## Calculated values of volume per atom and net spin moment per atom for crystals that contain zinc

In the table that follows, 10 crystals that contain zinc are listed together with their volume per atom and net spin moment per atom. These values were not measured but calculated, with PBE in VASP 6.6.1. The mean atomic mass was derived from the formula of each crystal rather than from the calculations.

\begin{tabular}{lrrrr}
\hline
crystal & structure & volume per atom (Å³) & net moment per atom (μB) & mean atomic mass (u) \\
\hline
Mn3Zn2C & P4\_132 & 11.1 & 0.90 & 51.3 \\
Zn2Al3Co8 & R3c & 12.0 & 0.77 & 52.6 \\
Zn3Fe8Cu2B4 & Cmmm & 10.3 & 0.66 & 47.8 \\
Zn5Fe7C3 & Pmma & 10.7 & 0.52 & 50.3 \\
LaZnFe & Pm & 20.3 & 0.37 & 86.7 \\
Hf6Zn16Co7 & Fm-3m & 14.6 & 0.09 & 87.2 \\
CeYZn2Cu2P4 & Pc & 18.3 & 0.09 & 61.1 \\
La2Zn8Co & P4/mmm & 20.6 & 0.00 & 78.2 \\
ZnCoGe4 & I4/mcm & 16.3 & 0.00 & 69.1 \\
LuV2Zn9 & I4\_1/amd & 16.1 & 0.00 & 72.1 \\
\hline
\end{tabular}

The net spin moment per atom and the volume per atom largely ran against each other: a larger net spin moment per atom usually came with a smaller volume per atom. One exception was LaZnFe: its net spin moment per atom was larger than that of LuV2Zn9 (0.37 μB against 0.00 μB), yet its volume per atom, 20.3 Å³, was larger than the 16.1 Å³ of LuV2Zn9.